For 12 crystals that contain silicon the minimum optical phonon frequency, minimum direct gap and mean nearest-neighbour distance were computed with WC, using SIESTA 5.4.2, and the results are listed below.

<table>
<tr><th>crystal</th><th>structure</th><th>min. optical phonon at Γ (cm⁻¹)</th><th>minimum direct gap (eV)</th><th>mean nearest-neighbour distance (Å)</th></tr>
<tr><td>Mg2SiO4</td><td>spinel</td><td>198</td><td>4.720</td><td>1.79</td></tr>
<tr><td>ZrSiO4</td><td>Cmmm</td><td>119</td><td>1.274</td><td>1.86</td></tr>
<tr><td>Sr2SiO4</td><td>I4/mmm</td><td>151</td><td>4.668</td><td>2.03</td></tr>
<tr><td>ZnAu2SiS4</td><td>I-4</td><td>-35</td><td>0.785</td><td>2.26</td></tr>
<tr><td>SiGeO4</td><td>Cmmm</td><td>141</td><td>2.521</td><td>1.82</td></tr>
<tr><td>Ba2TiSiO6</td><td>Fm-3m</td><td>156</td><td>2.296</td><td>2.06</td></tr>
<tr><td>Cd2SiO4</td><td>I4/mmm</td><td>101</td><td>1.896</td><td>1.94</td></tr>
<tr><td>Si3N4</td><td>I-43d</td><td>270</td><td>4.027</td><td>1.75</td></tr>
<tr><td>SiC</td><td>P3m1</td><td>164</td><td>2.820</td><td>1.90</td></tr>
<tr><td>Hf2SiGeO8</td><td>I-4</td><td>137</td><td>4.434</td><td>1.80</td></tr>
<tr><td>Si3N4</td><td>P6_3/m</td><td>174</td><td>4.248</td><td>1.74</td></tr>
<tr><td>SiO2</td><td>rutile</td><td>199</td><td>5.191</td><td>1.77</td></tr>
</table>

The minimum optical phonon frequency is highest for Si3N4 (I-43d), with 270 cm⁻¹, and lowest for ZnAu2SiS4, with -35 cm⁻¹. On the whole, the minimum direct gap rises along with the minimum optical phonon frequency: where the minimum optical phonon frequency is higher, the minimum direct gap is usually larger too. The trend does not hold everywhere. Ba2TiSiO6 has a higher minimum optical phonon frequency than Hf2SiGeO8 (156 cm⁻¹ vs. 137 cm⁻¹), and still its minimum direct gap (2.296 eV) is smaller than that of Hf2SiGeO8 (4.434 eV).

If you see a negative number among the phonon frequencies, read it as an imaginary frequency. That tells you the structure is not stable as it stands. Some of these crystals exist only on paper, and calculations like these do not show whether all of them can be made.